# Point defects in crystals that contain zinc and their calculated maximum gap near the Fermi level and maximum atomic spin moment

Calculated maximum gap near the Fermi level and maximum atomic spin moment for 9 point defects in crystals that contain zinc are given in the table. The calculations used PBEsol as implemented in VASP 6.6.1.

```
crystal	crystal structure	defect	max. gap near the Fermi level (eV)	max. spin moment of an atom (μB)
ZnO	wurtzite	Mn-doped, cell of 36 atoms	0.432	4.25
K4ZnAs2	R-3m	Au-doped, cell of 28 atoms	0.582	0.14
ZnS	P6_3mc	6.25% Sb	1.212	0.22
Zn4SeS3	Pm	6.25% In	1.252	0.24
Zn2SeS	R3m	Bi-doped, cell of 28 atoms	1.341	0.31
MgZnO2	I-42d	Mg vacancy, +0.75% biaxial strain in the (001) plane, cell of 31 atoms	1.683	0.34
ScZnInO4	R3m	Zn vacancy, cell of 27 atoms	1.936	0.42
ZnSi2SnO7	C2	B-doped, cell of 33 atoms	2.686	0.37
Mg2ZnO3	P-3m1	Zn vacancy, cell of 23 atoms	3.392	0.20
```

The maximum gap near the Fermi level ranges from 0.432 eV for Mn-doped ZnO to 3.392 eV for the Zn vacancy in Mg2ZnO3. The maximum atomic spin moment and the maximum gap near the Fermi level vary largely independently of each other in these data. The 5 crystals that contain oxygen have a mean maximum gap near the Fermi level of 2.026 eV, against 1.097 eV for the others.